**Calculated Poisson's ratio and elastic constant C13 for crystals that contain iodine**

This table covers 19 crystals that contain iodine. The columns give Poisson's ratio and elastic constant C13, calculated with PBE using VASP.

\begin{tabular}{lrrr}
\hline
crystal & structure & Poisson's ratio & C13 (GPa) \\
\hline
NaLaPI & P4/mmm & 0.2574 & 11.0 \\
NaLaAsI & P4/mmm & 0.2586 & 10.9 \\
NaLaSbI & P4/mmm & 0.2666 & 10.7 \\
CsRb3I2Br2 & I4/mmm & 0.2806 & 3.5 \\
CsK3I2Br2 & I4/mmm & 0.2812 & 4.0 \\
CsKICl & R3m & 0.2849 & 8.5 \\
CsRbICl & P4mm & 0.2864 & 4.2 \\
Li4PbSe2I2 & P4/mmm & 0.2901 & 14.6 \\
Mg2AsI & R3m & 0.2938 & 5.1 \\
Cs2Rb2PI & R-3m & 0.3035 & 4.9 \\
LiNiIO6 & P312 & 0.3070 & 12.8 \\
Mg2PI & P3m1 & 0.3152 & 19.2 \\
KTlI2 & P4/mmm & 0.3164 & 5.9 \\
KSrI3 & P4/mbm & 0.3312 & 6.2 \\
CsHgIBr2 & P4/mmm & 0.3359 & 13.5 \\
CsTlI2 & P4/mmm & 0.3392 & 6.0 \\
Mg4PI5 & P-62m & 0.3401 & 11.5 \\
KNaHI & P4mm & 0.3476 & 5.3 \\
Na2LiSbI6 & P4/m & 0.3513 & 9.7 \\
\hline
\end{tabular}

The Poisson's ratio ranges from 0.2574 for NaLaPI to 0.3513 for Na2LiSbI6. Between the elastic constant C13 and the Poisson's ratio, this table shows no clear connection.

The Poisson's ratio increases steadily along NaLaPI 0.2574, NaLaAsI 0.2586, NaLaSbI 0.2666. Only one element changes, going down its group. The 3 crystals that contain lanthanum have a mean Poisson's ratio of 0.2609. The others average 0.3128.